## Point defects in crystals that contain carbon and their maximum shift of a host atom, defect formation energy and outward shift of the neighbours

Listed below are 10 point defects in crystals that contain carbon together with their maximum shift of a host atom, defect formation energy and outward shift of the neighbours. These values were obtained from calculations with PET-OMAD-S performed in UPET 0.3.1.

```
crystal     crystal structure                                             defect  max. shift of a host atom (Å)  defect formation energy (eV)  mean outward shift of neighbours (Å)
Si3Ge2C                  Imm2                        C vacancy, cell of 29 atoms                          0.489                          0.68                                -0.103
TaSiC2                 P6_3mc          C vacancy (3-fold site), cell of 31 atoms                          0.401                          1.29                                -0.045
Si4Ge2SnC3               P3m1   C-on-Ge antisite (site 1 of 2), cell of 30 atoms                          0.378                         -0.77                                -0.339
ScHf2C3                 P-3m1                       Hf vacancy, cell of 23 atoms                          0.127                          9.80                                 0.109
Hf2Ta3C5                 R-3m                       Hf vacancy, cell of 29 atoms                          0.082                          7.72                                 0.066
HfNbC2                   Pmmn                       Hf vacancy, cell of 31 atoms                          0.081                          7.17                                 0.042
Zr3NbC4                  R-3m                       Nb vacancy, cell of 31 atoms                          0.078                          7.92                                 0.072
Zr2CS                P6_3/mmc                        C vacancy, cell of 31 atoms                          0.075                          2.54                                 0.075
Ta7NbC8                  C2/m          C vacancy (site 3 of 4), cell of 31 atoms                          0.066                          0.45                                 0.060
Si5Ge6C                  P3m1  Ge-on-Si antisite (site 5 of 5), cell of 36 atoms                          0.043                          0.04                                 0.036
```

Among these crystals, the C-on-Ge antisite in Si4Ge2SnC3 had the lowest defect formation energy (-0.77 eV) and the Hf vacancy in ScHf2C3 the highest (9.80 eV). In most cases, a higher defect formation energy was accompanied by a larger outward shift of the neighbours.

An exception to this tendency was the C vacancy in Si3Ge2C: its defect formation energy was higher than that of the Ge-on-Si antisite in Si5Ge6C (0.68 eV against 0.04 eV), yet its outward shift of the neighbours was smaller (-0.103 Å against 0.036 Å). The tendency was also broken by the C vacancy in TaSiC2, whose defect formation energy of 1.29 eV was higher than the 0.45 eV of the C vacancy in Ta7NbC8, even though its outward shift of the neighbours was smaller, at -0.045 Å compared with 0.060 Å for the C vacancy in Ta7NbC8. A mean defect formation energy of 8.23 eV was found for the 3 crystals that contain hafnium, and one of 1.74 eV for the rest.

Only neutral defects were considered, and the pure elements served as the reservoir for exchanged atoms.